Band gaps of crystals of space group P6_3/mmc

Table 1 lists the band gaps of 6 crystals of space group P6_3/mmc, calculated at the HSEsol level with VASP. Structural relaxation had been carried out beforehand with PBEsol. The mean atomic mass is not a calculated quantity but follows directly from the chemical formula.

| crystal | mean atomic mass (u) | band gap (eV) |
|---|---|---|
| BaAuSb | 152 | 0.00 |
| Na3Bi | 69 | 0.22 |
| CaAuSb | 120 | 0.00 |
| C | 12 | 4.23 |
| Na3Sb | 48 | 1.04 |
| SrAuSb | 135 | 0.00 |

There is a clear tendency for the mean atomic mass to be lower in crystals whose band gap is larger. A mean band gap of 0.00 eV is found for the 3 crystals that contain gold, and one of 1.83 eV for all others.